Computed density and mean nearest-neighbour distance of crystals of space group Cmmm

This table gives calculated values of the density and mean nearest-neighbour distance for 14 crystals of space group Cmmm. The calculations used EAM and were carried out in LAMMPS 22 Jul 2025. Unlike the other quantities, the mean atomic mass is determined by the formula alone and was not calculated.

```
crystal   density (g/cm³)  mean atomic mass (u)  mean nearest-neighbour distance (Å)
AuPt                 20.0                 196.0                               2.7800
ReW                  20.8                 185.0                               2.6625
AgAu3                17.3                 174.7                               2.8596
TiW7                 17.3                 166.8                               2.7331
TaWMo                15.5                 153.6                               2.7483
Pd2Pt                15.4                 136.0                               2.7266
TiW                  11.5                 115.9                               2.7816
TaMo5                11.5                 110.1                               2.7351
AgPd3                11.7                 106.8                               2.7715
Fe3Co2Ni              8.3                  57.3                               2.4569
Fe7Co                 8.0                  56.2                               2.4681
Al3Ag                 4.7                  47.2                               2.8525
Ti2AlCu               4.8                  46.6                               2.8149
TiAl2                 3.4                  33.9                               2.8355
```

Of all the entries, AgAu3 shows the largest mean nearest-neighbour distance (2.8596 Å), while Fe3Co2Ni shows the smallest mean nearest-neighbour distance (2.4569 Å). In the present set, the density offers no clear indication of the mean nearest-neighbour distance.